Calculated effective hole mass and band gap of crystals that contain aluminium

Calculations with MGGAC, performed in VASP 6.6.1, provide the effective hole mass and band gap of the 8 crystals that contain aluminium gathered in the following table. All calculations start from crystal structures that were first relaxed with r2SCAN. The mean atomic mass simply reflects the formula of each crystal and is not a calculated result.

```
crystal       structure  hole mass (mₑ)  mean atomic mass (u)  band gap (eV)
Al5InP6            P3m1             0.5                  36.3           2.16
Al3AsP2            Imm2             0.4                  36.3           2.29
ZnAlAsS             R3m             0.4                  49.8           2.49
Zn2AlAgSe2S2       Fmm2             1.1                  61.0           2.56
Al2Ga2InAs5        Imm2             0.3                  68.3           2.06
Zn2AlAgSe4        I-42m             0.6                  72.7           2.41
Al4InSb4P           I-4             0.3                  74.1           1.93
Al2Au2SeS3           C2             0.8                  77.9           2.52
```

A larger effective hole mass generally goes along with a larger band gap in this set. Not every pair follows this pattern. Although Al5InP6 has a larger effective hole mass than ZnAlAsS, 0.5 mₑ versus 0.4 mₑ, its band gap of 2.16 eV is smaller than that of ZnAlAsS, which is 2.49 eV. The 3 crystals that contain indium have a mean band gap of 2.05 eV, compared with 2.45 eV for the rest. Of all entries, Zn2AlAgSe2S2 shows the largest band gap and Al4InSb4P the smallest.